Below are formation energy, volume per atom and basal-plane product of resistivity and mean free path of 8 crystals that contain carbon, all computed with PBE in VASP 6.6.1.

| crystal | formation energy (eV/atom) | volume per atom (Å³) | basal-plane product of resistivity and mean free path (×10⁻¹⁶ Ω m²) |
|---|---|---|---|
| TiWC (R3m) | −0.4031 | 12.769 | 14.764 |
| Zr2HfCN2 (P3m1) | −1.5296 | 12.301 | 8.711 |
| TiCrC (R3m) | −0.3777 | 11.407 | 10.863 |
| HfTiC2 (R-3m) | −0.9079 | 11.394 | 26.334 |
| Zr2VCN2 (P3m1) | −1.2451 | 11.241 | 10.991 |
| Hf2VCN2 (P3m1) | −1.2917 | 10.983 | 9.801 |
| NbW2CN2 (P3m1) | −0.4362 | 10.657 | 12.070 |
| Ti2VCN2 (P3m1) | −1.2813 | 9.443 | 8.901 |

Of all entries, HfTiC2 has the largest basal-plane product of resistivity and mean free path (26.334 ×10⁻¹⁶ Ω m²) and Zr2HfCN2 the smallest (8.711 ×10⁻¹⁶ Ω m²). By and large, the crystals with the higher formation energy are also those with the larger basal-plane product of resistivity and mean free path. TiCrC and HfTiC2 break the pattern. The formation energy of TiCrC is higher (−0.3777 eV/atom against −0.9079 eV/atom), but its basal-plane product of resistivity and mean free path is smaller (10.863 ×10⁻¹⁶ Ω m² against 26.334 ×10⁻¹⁶ Ω m²). Basal-plane product of resistivity and mean free path shows no steady trend down the group: Ti2VCN2 8.901 ×10⁻¹⁶ Ω m², Zr2VCN2 10.991 ×10⁻¹⁶ Ω m², Hf2VCN2 9.801 ×10⁻¹⁶ Ω m².